The table holds calculated mean nearest-neighbour distance and density for 12 crystals of space group R3m that contain arsenic. The method was vdW-DF-cx, and the program was SIESTA. Note the mean atomic mass column. It is taken from the formula, not from the calculations.

\begin{tabular}{lrrr}
\hline
crystal & mean atomic mass (u) & mean nearest-neighbour distance (Å) & density (g/cm³) \\
\hline
In5AsN4 & 70.5 & 2.23 & 6.4 \\
In2AsN & 79.6 & 2.31 & 6.0 \\
Al2AsP & 40.0 & 2.41 & 3.0 \\
SrTiNi2As2 & 67.1 & 2.44 & 6.1 \\
Al5As4P & 46.6 & 2.45 & 3.4 \\
Ga4SbAs2P & 72.7 & 2.47 & 5.0 \\
AlInAs2 & 72.9 & 2.52 & 4.6 \\
GaInSbAs & 95.3 & 2.58 & 5.4 \\
Tl3AsS3 & 112.0 & 2.63 & 7.1 \\
GaIn4Sb4As & 109.1 & 2.74 & 5.5 \\
AlIn4Sb4As & 104.8 & 2.74 & 5.3 \\
In5Sb4As & 113.6 & 2.79 & 5.5 \\
\hline
\end{tabular}

In5Sb4As has the largest mean nearest-neighbour distance in the table, 2.79 Å. The smallest mean nearest-neighbour distance belongs to In5AsN4, with 2.23 Å. There is a trend. A larger mean nearest-neighbour distance tends to go with a higher mean atomic mass. The trend has exceptions. One is Al5As4P. Its mean nearest-neighbour distance is 2.45 Å, above the 2.31 Å of In2AsN. But its mean atomic mass, 46.6 u, is lower than the 79.6 u of In2AsN. Another exception is Al2AsP compared with In5AsN4. Its mean nearest-neighbour distance is larger: 2.41 Å, while In5AsN4 has 2.23 Å. Still, its mean atomic mass of 40.0 u is lower than the 70.5 u of In5AsN4.